## Table of change in volume per atom, substitution energy and distance to the site's neighbours for gallium-doped crystals

The following table gives change in volume per atom, substitution energy and distance to the site's neighbours for 11 gallium-doped crystals. The values were obtained with PET-MAD-S 1.6, as implemented in UPET 0.3.1.

```
crystal,crystal structure,defect,change in volume (%),substitution energy (eV),mean distance to neighbours (Å)
WMoSi3Ge,P4mm,"Ga-doped, cell of 24 atoms",0.70,0.31,2.6720
NaAlO2,R-3m,"Ga-doped, cell of 64 atoms",0.66,3.10,1.9913
SiGeO4,Cmmm,"Ga-doped, +1.6% biaxial strain in the (001) plane, cell of 24 atoms",0.66,1.26,1.9518
Mo3Si,Fm-3m,"Ga-doped, cell of 32 atoms",0.59,0.36,2.6921
VAlC2,R3m,"Ga-doped, cell of 28 atoms",0.32,0.93,2.0335
Al2Cu,Immm,"Ga-doped, cell of 27 atoms",0.10,0.15,2.7374
SiGe2,C2/m,"Ga-doped, +0.5% biaxial strain in the (001) plane, cell of 36 atoms",0.02,-0.13,2.4229
MgZn4CdO6,P3m1,"Ga-doped, cell of 36 atoms",-0.38,-0.69,1.8800
HgCdTe2,P3m1,"Ga-doped, cell of 36 atoms",-0.77,-0.47,2.6833
SiGe2SnO8,C2/m,"Ga-doped, cell of 48 atoms",-0.92,0.38,1.9647
GeSn3O8,Pmmm,"Ga-doped, cell of 24 atoms",-1.69,1.63,2.0148
```

Within this set, knowing the change in volume per atom of a crystal says little about its substitution energy. Ga-doped WMoSi3Ge shows the largest change in volume per atom in the table, 0.70 %, while Ga-doped GeSn3O8 shows the smallest, -1.69 %. Defect energies are for neutral defects, with atoms exchanged against the pure elements.